Table of maximum atomic spin moment and lattice parameter a for crystals of space group Fd-3m that contain oxygen

For this report I calculated the maximum atomic spin moment and lattice parameter a of 12 crystals of space group Fd-3m that contain oxygen with PBE+U, using VASP, and the results are collected in the table. I did not calculate the mean atomic mass, since it can be worked out from the chemical formula alone.

| crystal | mean atomic mass (u) | max. spin moment of an atom (μB) | a (Å) |
|---|---|---|---|
| Mn2Ni2O7 | 31 | 4.2 | 9.50 |
| Nb2Mn2O7 | 37 | 4.7 | 10.40 |
| Cr2Rh2O7 | 38 | 2.8 | 9.60 |
| Co2Ru2O7 | 39 | 2.7 | 9.88 |
| V2In2O7 | 40 | 1.0 | 9.98 |
| Gd2Ti2O7 | 47 | 6.8 | 10.27 |
| VInO2 | 49 | 2.0 | 9.52 |
| V2Ir2O7 | 54 | 2.0 | 9.79 |
| Mn2Ir2O7 | 55 | 4.5 | 10.03 |
| Gd2Zr2O7 | 55 | 6.8 | 10.64 |
| Mn2Au2OF6 | 58 | 4.4 | 10.72 |
| Gd2Hf2O7 | 71 | 6.8 | 10.60 |

If I only take the 3 crystals that contain gadolinium, the mean maximum atomic spin moment is 6.8 μB. The other crystals give a mean of 3.1 μB. As far as I can see, the lattice parameter a tends to be larger where the maximum atomic spin moment is larger, with some exceptions. For Mn2Ni2O7 and V2In2O7, the relation is reversed. The maximum atomic spin moment of Mn2Ni2O7 is larger (4.2 μB against 1.0 μB), but its lattice parameter a is smaller (9.50 Å against 9.98 Å). Likewise, Gd2Ti2O7 has a larger maximum atomic spin moment than Mn2Au2OF6 (6.8 μB and 4.4 μB), while the lattice parameter a I calculated for Gd2Ti2O7, 10.27 Å, is smaller than the 10.72 Å I got for Mn2Au2OF6.